For 6 crystals of space group P2/m that contain tellurium, lattice parameter a and lattice parameter b were computed at the SevenNet-l3i5 level using SevenNet 0.13.0 and are summarized in the table.

| crystal | a (Å) | b (Å) |
|---|---|---|
| GaInTeSe | 7.3441 | 4.2173 |
| NbPtTe2Se2 | 6.6153 | 3.7974 |
| NbMoTe2Se2 | 6.0910 | 3.4882 |
| GeSnTe2 | 7.6199 | 4.3962 |
| ZrPdTe2S2 | 6.2705 | 3.7644 |
| ZnHgPb6Te8 | 7.9911 | 4.6347 |

ZnHgPb6Te8 has the largest lattice parameter a in the table (7.9911 Å), and NbMoTe2Se2 has the smallest lattice parameter a (6.0910 Å). The order of the crystals by lattice parameter b matches their order by lattice parameter a in every position.